Computed maximum shift of a host atom, density of states near the Fermi level and outward shift of the neighbours of point defects in crystals that contain sulfur

The table lists maximum shift of a host atom, density of states near the Fermi level and outward shift of the neighbours for 9 point defects in crystals that contain sulfur. We compute every value with PBE+D3(BJ), running GPAW.

| crystal | crystal structure | defect | max. shift of a host atom (Å) | DOS within 0.4 eV of the Fermi level (states/eV per atom) | mean outward shift of neighbours (Å) |
|---|---|---|---|---|---|
| TaWS4 | P-6m2 | W-on-Ta antisite, cell of 24 atoms | 0.03 | 0.271 | -0.03 |
| NbWSe2S2 | P3m1 | Se-on-S antisite (next to 3 Nb), cell of 24 atoms | 0.04 | 0.378 | 0.04 |
| NbWS4 | P-6m2 | W-on-Nb antisite, cell of 24 atoms | 0.05 | 0.284 | -0.03 |
| HfTiSe2S2 | P2/m | Ti-on-Hf antisite, cell of 24 atoms | 0.09 | 0.208 | -0.08 |
| TaMo3S8 | P-6m2 | Mo vacancy (site 1 of 2), cell of 35 atoms | 0.11 | 0.400 | 0.06 |
| TaMoSe2S2 | P3m1 | Se-on-Mo antisite, cell of 24 atoms | 0.22 | 0.498 | 0.11 |
| TaW3SeS7 | P3m1 | W vacancy (site 2 of 3), cell of 35 atoms | 0.31 | 0.276 | 0.01 |
| TaFeS4 | P-6m2 | Fe vacancy, cell of 23 atoms | 0.32 | 0.477 | -0.22 |
| VMoS4 | P-6m2 | S vacancy (next to 3 V), cell of 23 atoms | 0.51 | 0.241 | 0.19 |

- The density of states near the Fermi level runs from 0.208 states/eV per atom for the Ti-on-Hf antisite in HfTiSe2S2 up to 0.498 states/eV per atom for the Se-on-Mo antisite in TaMoSe2S2.
- In this table, density of states near the Fermi level and outward shift of the neighbours don't track each other in any clear way.
- Among these crystals, 5 contain tantalum. Their density of states near the Fermi level averages 0.384 states/eV per atom, compared with 0.278 states/eV per atom for the others.